**Overview of minimum direct gap, density and mean nearest-neighbour distance in crystals that contain sodium**

Each of the 18 crystals that contain sodium in the table was calculated with PBE in ABINIT, and the columns give the resulting minimum direct gap, density and mean nearest-neighbour distance.

| crystal | structure | minimum direct gap (eV) | density (g/cm³) | mean nearest-neighbour distance (Å) |
|---|---|---|---|---|
| Na2PtH4 | I4/mmm | 2.13 | 4.303 | 1.90 |
| NaTi2BiO6 | P4mm | 2.46 | 5.284 | 1.96 |
| NaSbF6 | Fm-3m | 4.89 | 2.780 | 1.97 |
| NaLiSO | P3m1 | 0.28 | 1.895 | 2.03 |
| NaLi6BiO6 | R-3m | 1.33 | 4.038 | 2.04 |
| NaLi7O4 | P-43m | 4.41 | 2.042 | 2.04 |
| NaZr2BiO6 | P4mm | 2.80 | 5.737 | 2.12 |
| Na2ScAgF6 | Fm-3m | 2.32 | 3.065 | 2.27 |
| NaS | P6_3/mmc | 1.20 | 1.997 | 2.55 |
| KNaO | half-Heusler | 1.95 | 2.284 | 2.64 |
| Na2S | Pnma | 2.09 | 1.964 | 2.81 |
| CsNaF2 | P4/mmm | 4.17 | 3.521 | 2.82 |
| Na2S | antifluorite | 2.40 | 1.809 | 2.85 |
| Na2S | P6_3/mmc | 1.63 | 2.054 | 2.86 |
| NaBr | zinc blende | 4.14 | 2.329 | 2.88 |
| Na2Se | P6_3/mmc | 1.04 | 2.925 | 2.99 |
| NaBr | rock salt | 4.05 | 3.094 | 3.02 |
| Na3I2Cl | P-3m1 | 3.27 | 3.207 | 3.10 |

No clear tendency links the density of these crystals to their mean nearest-neighbour distance. The largest mean nearest-neighbour distance in the table belongs to Na3I2Cl (3.10 Å), the smallest to Na2PtH4 (1.90 Å). Almost the same density (2.042 g/cm³ for NaLi7O4, 2.054 g/cm³ for Na2S (P6_3/mmc)) goes with a clearly different mean nearest-neighbour distance (2.04 Å against 2.86 Å).